Here we collect 10 point defects in crystals that contain silicon. For each, the density of states near the Fermi level, distance to the site's neighbours and change in volume per atom were calculated with PBE, using VASP 6.6.1.

```
crystal   crystal structure                                           defect  DOS within 0.4 eV of the Fermi level (states/eV per atom)  mean distance to neighbours (Å)  change in volume (%)
PdPtSi2              Pmn2_1                                         6.25% Sb                                                       0.29                           2.7633                  2.47
ScCuSi                P-62m                       In-doped, cell of 27 atoms                                                       0.30                           2.7300                  2.45
PtIrSiGe                 Pm  25% Zn, −1.5% biaxial strain in the (001) plane                                                       0.29                           2.6886                 −0.28
Si5C                   C2/m                       Mg-doped, cell of 24 atoms                                                       0.16                           2.6326                 −1.69
Si3Sn                    Cm                                         16.7% Al                                                       0.13                           2.5029                 −1.91
LaFeSi               P4/nmm                       Mn-doped, cell of 24 atoms                                                       0.89                           2.4026                  0.66
CoNi3Si8               R-3m                                         4.17% As                                                       0.26                           2.3992                  1.27
Si2GeC                 P3m1                                         5.56% Ga                                                       0.16                           2.3404                 −0.08
SiC                    Imm2                       As-doped, cell of 30 atoms                                                       0.12                           2.3325                  5.17
WMoSiC                 Pmm2   25% N, +0.5% biaxial strain in the (100) plane                                                       0.44                           2.2351                 −0.39
```

If we compare the distance to the site's neighbours with the density of states near the Fermi level, no consistent pattern appears for these crystals.